Degree of spin polarisation near the Fermi level, maximum atomic spin moment and Fermi velocity for a set of crystals that contain iron

The degree of spin polarisation near the Fermi level, maximum atomic spin moment and Fermi velocity of 9 crystals that contain iron were calculated with VASP 6.6.1 at the revTPSS level and are collected in the table. The crystal structures had been relaxed beforehand with PBE. Note on the columns: the mean atomic mass is taken from the formula, not calculated.

```
crystal,structure,degree of spin polarisation (%),mean atomic mass (u),max. spin moment of an atom (μB),mean Fermi velocity (×10⁵ m/s)
FeO,rock salt,98.96,35.92,3.62,3.1
FeO,NiAs type,98.71,35.92,3.58,1.5
FePt,R-3m,57.39,125.46,2.95,4.2
FeCoPt,I4mm,60.65,103.29,2.88,3.5
FeCoNi,P3m1,65.58,57.82,2.65,3.0
FeNi,WC type,61.41,57.27,2.60,3.4
GaFe2Co,P4/mmm,71.03,60.09,2.48,2.5
FeSe,NiAs type,42.18,67.41,2.43,3.2
MnFe2,CdI2 type,51.84,55.54,2.09,3.1
```

At the top end, FeO (rock salt) reaches a degree of spin polarisation near the Fermi level of 98.96 %, and at the bottom end FeSe has 42.18 %. Crystals with a larger maximum atomic spin moment tend to have a higher degree of spin polarisation near the Fermi level as well. Compare FePt and GaFe2Co: 2.95 μB against 2.48 μB for the maximum atomic spin moment, but 57.39 % against 71.03 % for the degree of spin polarisation near the Fermi level, so the degree of spin polarisation near the Fermi level of FePt is lower despite its larger maximum atomic spin moment.